Using SIESTA 5.4.2, we computed the density of states near the Fermi level, net spin moment per atom, surface energy and work function of 13 films with (100) faces at the PBE level. The results are listed in the table.

```
crystal	crystal structure	film	DOS within 0.2 eV of the Fermi level (states/eV per atom)	net moment per atom (μB)	surface energy (J/m²)	work function (eV)
Fe3Co2Pd(100)	Cmmm	8.0 Å	0.879	2.12	2.2	4.39
CaMn2Pb2(100)	I4/mmm	9.0 Å	0.839	1.50	0.8	3.49
FeNiPt(100)	Imm2	6.7 Å	0.907	1.38	2.3	4.21
Ni5Pd(100)	C2/m	18.6 Å	1.776	0.64	2.4	4.68
Ni3Pd(100)	Pmmn	8.4 Å	2.036	0.63	1.9	4.82
CsFeMoP2(100)	I-4m2	7.9 Å	0.580	0.58	1.0	3.08
CoCu2(100)	I4/mmm	4.9 Å	0.768	0.58	2.2	4.09
NiPd(100)	C2/m	4.3 Å	1.770	0.56	1.7	4.95
CrMoO4(100)	Cmmm	6.5 Å	0.546	0.42	0.9	5.64
TiVO4(100)	I-4m2	7.5 Å	0.355	0.15	0.5	4.69
IrSnO4(100)	Cmmm	6.6 Å	0.469	0.08	1.3	6.06
TiTaO4(100)	I-4m2	3.9 Å	0.489	0.07	0.6	3.81
BaCoCuAs2(100)	I-4m2	6.2 Å	0.662	0.00	0.9	2.69
```

For the majority of entries, a crystal whose density of states near the Fermi level is higher than that of another also has a larger net spin moment per atom. For Ni3Pd(100) and Fe3Co2Pd(100) the trend is reversed: Ni3Pd(100) has the higher density of states near the Fermi level of the two (2.036 states/eV per atom against 0.879 states/eV per atom), while its net spin moment per atom is smaller (0.63 μB against 2.12 μB). NiPd(100) and CaMn2Pb2(100) provide another counterexample, since NiPd(100) combines the higher density of states near the Fermi level of the two (1.770 states/eV per atom vs. 0.839 states/eV per atom) with a net spin moment per atom that is smaller than that of CaMn2Pb2(100) (0.56 μB vs. 1.50 μB). Among the crystals considered, Fe3Co2Pd(100) has the largest net spin moment per atom (2.12 μB), whereas BaCoCuAs2(100) has the smallest net spin moment per atom (0.00 μB).